# Calculated band gaps for crystals that contain tin

For 17 crystals that contain tin, the band gaps were calculated with HSE06 in the unnamed code. The results are listed in the table below. All calculations used structures previously relaxed with r2SCAN. The mean atomic mass is not a calculated result. It follows directly from the chemical formula.

```
crystal        structure  mean atomic mass (u)  band gap (eV)
NiSnSb      half-Heusler                  99.7            0.0
Ni3Sn             I4/mmm                  73.7            0.0
NiIrSn4           P4/mmm                 121.0            0.0
Ge11Sn3              R3m                  82.5            0.0
InCu4Sn            F-43m                  81.3            0.0
CoCuAgSn            Pmmm                  87.3            0.0
CaCu2Sn2          P4/nmm                  80.9            0.0
ZnAu2SnS4          I-42m                  88.3            0.3
Si3Ge4Sn             R3m                  61.7            0.5
ZrPtSn      half-Heusler                 135.0            1.3
PtSnS4              Imma                  73.7            1.6
ZnGa2SnN4          I-42m                  47.4            1.9
KScSn2O6          P4/mmm                  41.7            3.2
Ti2SnPb3O9          Cmmm                  65.3            3.6
Ca2SnO4             Pbam                  37.6            4.5
HfSnO4              Pnc2                  60.2            4.8
Hf3SnO8               P2                  65.2            5.5
```

The mean band gap is 4.3 eV for the 5 crystals that contain oxygen and 0.5 eV for all others. As a rule, a higher mean atomic mass goes with a smaller band gap, though not in every case. ZrPtSn and Ni3Sn run against this tendency. Although the mean atomic mass of ZrPtSn is higher, 135.0 u as against 73.7 u, its band gap (1.3 eV) is larger than that of Ni3Sn (0.0 eV).